In this section we turn to 11 crystals that contain palladium, whose formation energy and volume per atom were calculated with MACE-MPA-0 using MACE and are set out in the table below.

| crystal | formation energy (eV/atom) | volume per atom (Å³) |
|---|---|---|
| AuPdSn4Bi4 (P222_1) | -0.12 | 27.62 |
| PdPt (Imm2) | -0.03 | 15.47 |
| CoPdSi2 (P2_1/m) | -0.55 | 13.14 |
| LaPd3 (Cu3Au type) | -0.81 | 19.20 |
| CuAg2Pd3Sn2 (Pmm2) | -0.24 | 17.00 |
| SrZrGa4Pd4 (P4mm) | -0.63 | 18.83 |
| PdSi (P4/nmm) | -0.50 | 14.10 |
| HgPd (P4/mmm) | -0.17 | 18.04 |
| RbDyPdO3 (Imm2) | -1.88 | 15.30 |
| Co2Pd (C2/m) | 0.08 | 12.65 |
| MnFeNiPdPt4 (Amm2) | -0.26 | 14.54 |

The volume per atom and the formation energy of these crystals do not appear to be related in any clear way. Of the crystals listed, Co2Pd has the highest formation energy, 0.08 eV/atom, and RbDyPdO3 the lowest, at -1.88 eV/atom. These results do not establish that each crystal can be made, since calculations of this kind cannot show that. Some of the crystals exist only on paper.